Computed density, formation energy and band gap for a set of crystals of space group C2/m that contain oxygen

For 9 crystals of space group C2/m that contain oxygen, the density, formation energy and band gap were computed with r2SCAN using VASP 6.6.1, and the results are collected in the following table.

\begin{tabular}{lrrr}
\hline
crystal & density (g/cm³) & formation energy (eV/atom) & band gap (eV) \\
\hline
Cs2AgAuO2 & 5.5 & -0.911 & 1.6 \\
ZnCd2O3 & 7.0 & -1.076 & 0.0 \\
TiRuSb2O6 & 6.3 & -1.496 & 0.0 \\
LaInAu2O4 & 8.6 & -1.751 & 1.8 \\
Al3GaCu4O8 & 5.4 & -2.130 & 2.0 \\
Al2Sn2O7 & 4.8 & -2.218 & 2.4 \\
Y3GaCu4O8 & 5.2 & -2.293 & 1.7 \\
La4SiO8 & 5.6 & -3.353 & 3.2 \\
La2YAlO6 & 6.2 & -3.684 & 4.4 \\
\hline
\end{tabular}

- Separating the 3 crystals that contain lanthanum from the others gives mean band gaps of 3.1 eV and 1.3 eV, respectively.
- An inverse relation between band gap and formation energy is observed: a larger band gap mostly goes with a lower formation energy.
- A counterexample is Al3GaCu4O8, whose band gap (2.0 eV) is larger than that of Y3GaCu4O8 (1.7 eV) but whose formation energy (−2.130 eV/atom) is higher than the value for Y3GaCu4O8 (−2.293 eV/atom).

The calculations do not establish that every crystal listed can be made. Some of them are purely hypothetical.